Calculations with vdW-DF-C09 in SIESTA gave the band gap and lattice parameter c of the 8 crystals of space group Cm that contain arsenic in this table.

| crystal | band gap (eV) | c (Å) |
|---|---|---|
| Al7InAs3P5 | 1.409 | 6.90 |
| AlIn3As2P2 | 0.555 | 7.24 |
| SbAsTe2S | 0.000 | 7.42 |
| K4AgAuSbAs | 1.145 | 6.02 |
| GaInSbAs | 0.000 | 7.53 |
| AlGaIn2SbAs3 | 0.000 | 7.40 |
| GaInBiAs | 0.000 | 7.69 |
| BaMnAsCl | 0.476 | 6.89 |

Crystals with a larger band gap mostly have a smaller lattice parameter c. Compare Al7InAs3P5 and K4AgAuSbAs: Al7InAs3P5 has the larger band gap (1.409 eV, 1.145 eV), but the larger lattice parameter c (6.90 Å, 6.02 Å).